## Crystals of space group P3m1 that contain phosphorus and their calculated density, mean nearest-neighbour distance and formation energy

For 13 crystals of space group P3m1 that contain phosphorus, the table gives the density, mean nearest-neighbour distance and formation energy. These are calculated values, obtained with r2SCAN in VASP. We include the mean atomic mass for reference. It comes from the chemical formula, not from the calculations.

\begin{tabular}{lrrrr}
\hline
crystal & mean atomic mass (u) & density (g/cm³) & mean nearest-neighbour distance (Å) & formation energy (eV/atom) \\
\hline
SrMg2AsP & 48.43 & 3.3 & 2.736 & -1.155 \\
In2AsP & 83.88 & 5.1 & 2.582 & -0.371 \\
GaB2SbP2 & 45.84 & 4.6 & 2.121 & -0.018 \\
AlGa4InP6 & 50.54 & 4.0 & 2.379 & -0.500 \\
Al4Tl4Sb3AsP4 & 93.10 & 5.7 & 2.557 & -0.076 \\
AlBP2 & 24.93 & 2.6 & 2.088 & -0.309 \\
Al2B4PN5 & 16.52 & 3.2 & 1.662 & -0.847 \\
GaIn5As5P & 87.45 & 5.4 & 2.581 & -0.370 \\
Al2InPN2 & 37.96 & 4.1 & 2.048 & -0.596 \\
GaB5As3P3 & 36.79 & 4.4 & 2.040 & -0.154 \\
In3P2N & 70.07 & 5.2 & 2.362 & -0.124 \\
Hg2PCl & 116.90 & 6.7 & 2.550 & -0.177 \\
Ta3NbP4 & 94.96 & 8.0 & 2.406 & -0.182 \\
\hline
\end{tabular}

The density is highest for Ta3NbP4, at 8.0 g/cm³, and lowest for AlBP2, at 2.6 g/cm³. In most of the table, the mean atomic mass grows with the density, so that a higher density tends to come with a higher mean atomic mass. GaB5As3P3 and SrMg2AsP go against the tendency. Although the density of GaB5As3P3 is higher (4.4 g/cm³ versus 3.3 g/cm³), its mean atomic mass is lower than that of SrMg2AsP (36.79 u versus 48.43 u). The heavier atoms of SrMg2AsP would raise its density, yet SrMg2AsP is still less dense than GaB5As3P3. This follows entirely from the larger volume per atom of SrMg2AsP: 24.08 Å³, against 13.88 Å³ for GaB5As3P3. The 4 crystals that contain boron have a mean density of 3.7 g/cm³, the others one of 5.3 g/cm³.